**Change in volume per atom and distance to the site's neighbours of point defects in crystals that contain silicon**

Values of change in volume per atom and distance to the site's neighbours are given for 10 point defects in crystals that contain silicon. All were obtained from PET-MAD-S 1.6 calculations performed with UPET 0.3.1.

| crystal | crystal structure | defect | change in volume (%) | mean distance to neighbours (Å) |
|---|---|---|---|---|
| Mg14SiSb | P-6m2 | 2.38% Li | -0.39 | 3.14 |
| MoSiGe | I4mm | Sn-doped, cell of 27 atoms | 2.62 | 2.74 |
| ZnSiSb2 | P3m1 | 25% Ga | 0.03 | 2.68 |
| Si3Ge5 | P3m1 | 10% Sb | 3.60 | 2.64 |
| Si13C3 | Pm | 7.69% Sb | 7.52 | 2.53 |
| Si4Ge7Sn | P3m1 | As-doped, cell of 36 atoms | 0.86 | 2.52 |
| Si5GeSn2 | P3m1 | P-doped, cell of 32 atoms | -0.63 | 2.41 |
| Si7Sn | Amm2 | Al-doped, cell of 32 atoms | -0.91 | 2.41 |
| Zn2Si2As3P | C2 | Ge-doped, cell of 32 atoms | 1.13 | 2.37 |
| SnGeSiC | Pm | 16.7% B | 1.39 | 2.13 |

The distance to the site's neighbours does not vary in any consistent way with the change in volume per atom among these crystals. The largest and smallest values of the distance to the site's neighbours are those of Mg14SiSb with 2.38% Li (3.14 Å) and SnGeSiC with 16.7% B (2.13 Å).